# Crystals of three elements: maximum zone-centre phonon frequency without LO shift and mean nearest-neighbour distance

I run MACE-MPA-0 calculations in MACE for 7 crystals of three elements, and the table shows the resulting maximum zone-centre phonon frequency without LO shift and mean nearest-neighbour distance. The mean atomic mass is not a calculated result. It follows from the formula alone.

| crystal | structure | max. phonon at Γ, no LO shift (cm⁻¹) | mean atomic mass (u) | mean nearest-neighbour distance (Å) |
|---|---|---|---|---|
| LaRh3B | Pm-3m | 412.7 | 91.69 | 2.3177 |
| CuPdSn2 | Pnnm | 207.0 | 101.85 | 2.6923 |
| Eu3In4Pt4 | I-43m | 221.5 | 154.13 | 2.8057 |
| Ni3Si2Ge | Pmm2 | 340.7 | 50.81 | 2.3600 |
| InAgO2 | P6_3/mmc | 552.0 | 63.67 | 2.1516 |
| LaAuO3 | R-3c | 458.8 | 76.78 | 2.2088 |
| NbCo2Cu | P4/mmm | 240.7 | 68.58 | 2.5618 |

The mean nearest-neighbour distance is largest for Eu3In4Pt4, at 2.8057 Å, and smallest for InAgO2, at 2.1516 Å. On the whole, the maximum zone-centre phonon frequency without LO shift falls as the mean nearest-neighbour distance rises: where the mean nearest-neighbour distance is larger, the maximum zone-centre phonon frequency without LO shift tends to be lower. Eu3In4Pt4 and CuPdSn2 go against this: Eu3In4Pt4 has the larger mean nearest-neighbour distance (2.8057 Å against 2.6923 Å), yet its maximum zone-centre phonon frequency without LO shift is higher, 221.5 cm⁻¹ against 207.0 cm⁻¹.